The table below listed the substitution energy, change in volume per atom and distance to the site's neighbours of 17 zinc-doped crystals, all calculated with MACE-MPA-0 in MACE.

| crystal | crystal structure | defect | substitution energy (eV) | change in volume (%) | mean distance to neighbours (Å) |
|---|---|---|---|---|---|
| BN | wurtzite | Zn-doped, cell of 48 atoms | 5.26 | 4.29 | 1.8291 |
| MgAl2O4 | spinel | Zn-doped, cell of 56 atoms | 4.79 | 1.54 | 2.1025 |
| AlGaIn2O6 | P-6m2 | Zn-doped, cell of 40 atoms | 4.47 | 1.59 | 2.0593 |
| Sc2Al2InN5 | R-3m | Zn-doped, cell of 40 atoms | 2.90 | 1.13 | 2.2143 |
| BP | zinc blende | Zn-doped, cell of 54 atoms | 2.14 | 1.87 | 2.1907 |
| MgGa2O4 | Imma | Zn-doped, cell of 56 atoms | 1.75 | 0.52 | 2.0062 |
| GaN | wurtzite | Zn-doped, cell of 36 atoms | 1.13 | 0.43 | 2.0392 |
| HfMoAs4 | Cm | Zn-doped, cell of 36 atoms | 1.08 | −0.09 | 2.9260 |
| Nb3Ga3N8 | Pm | Zn-doped, cell of 28 atoms | 0.74 | 0.93 | 2.0774 |
| Al5Ga3As8 | P3m1 | Zn-doped, cell of 48 atoms | 0.64 | 0.40 | 2.4791 |
| AlIn3As4 | P-43m | Zn-doped, cell of 32 atoms | 0.34 | 0.36 | 2.5115 |
| MgTiBi2S6 | R3 | Zn-doped, cell of 30 atoms | 0.31 | −3.46 | 2.5936 |
| Al5NiCu2Ag2 | Cm | Zn-doped, cell of 30 atoms | 0.23 | −0.06 | 2.6295 |
| Ru | fcc | Zn-doped, cell of 27 atoms | 0.23 | 0.03 | 2.7569 |
| GaInP2 | R3m | Zn-doped, cell of 32 atoms | −0.32 | −1.75 | 2.3974 |
| AlAgHg2S4 | I-42m | Zn-doped, cell of 40 atoms | −0.54 | −0.72 | 2.4161 |
| PtIr3 | Cmmm | Zn-doped, cell of 32 atoms | −0.60 | −0.18 | 2.7248 |

The largest change in volume per atom in the table belonged to Zn-doped BN, at 4.29 %, while Zn-doped MgTiBi2S6 had the smallest change in volume per atom, at −3.46 %. When the crystals were compared by substitution energy and by change in volume per atom, a higher substitution energy was mostly matched by a larger change in volume per atom. Comparing Zn-doped HfMoAs4 with Zn-doped AlIn3As4 gave a counterexample. The substitution energy of Zn-doped HfMoAs4, 1.08 eV, was higher than that of Zn-doped AlIn3As4, 0.34 eV, whereas its change in volume per atom, −0.09 %, was smaller than the 0.36 % found for Zn-doped AlIn3As4. Likewise, Zn-doped MgTiBi2S6 did not follow the pattern. Its substitution energy was 0.31 eV, higher than the −0.60 eV of Zn-doped PtIr3, while its change in volume per atom was −3.46 % and thus smaller than the −0.18 % found for Zn-doped PtIr3. Averaged over the 4 crystals that contain nitrogen, the change in volume per atom was 1.70 %. The remaining crystals averaged 0.00 %. The defects carried no charge. Their energies assumed that atoms were exchanged with the pure elements.